Calculated electron affinity and mean nearest-neighbour distance of sheets that contain chlorine

The values in the table come from PBE+D3(BJ) calculations in GPAW 26.7.0 and give the electron affinity and mean nearest-neighbour distance of 12 sheets that contain chlorine.

| crystal | form | electron affinity (eV) | mean nearest-neighbour distance (Å) |
|---|---|---|---|
| CuCl | 3 layers | 3.49 | 2.17 |
| ZrTiN2Cl2 | 2 layers | 5.47 | 2.23 |
| BeCl2 | single layer | 1.73 | 2.25 |
| ZnCl2 | 3 layers | 3.70 | 2.29 |
| NiCl2 | 3 layers | 5.44 | 2.39 |
| LiGaCl4 | single layer | 4.54 | 2.39 |
| AlAgCl4 | single layer | 3.20 | 2.39 |
| Li2ReCl6 | 2 layers | 5.32 | 2.40 |
| ZnCdCl4 | single layer | 3.70 | 2.51 |
| CaMg2Cl6 | single layer | 2.66 | 2.53 |
| CdCl2 | turned 180°, Cl over Cd | 4.19 | 2.65 |
| CaHgCl4 | single layer | 5.01 | 2.72 |

Comparing the mean nearest-neighbour distance with the electron affinity, we see no consistent pattern in this table. The electron affinity ranges from 1.73 eV for BeCl2 to 5.47 eV for ZrTiN2Cl2.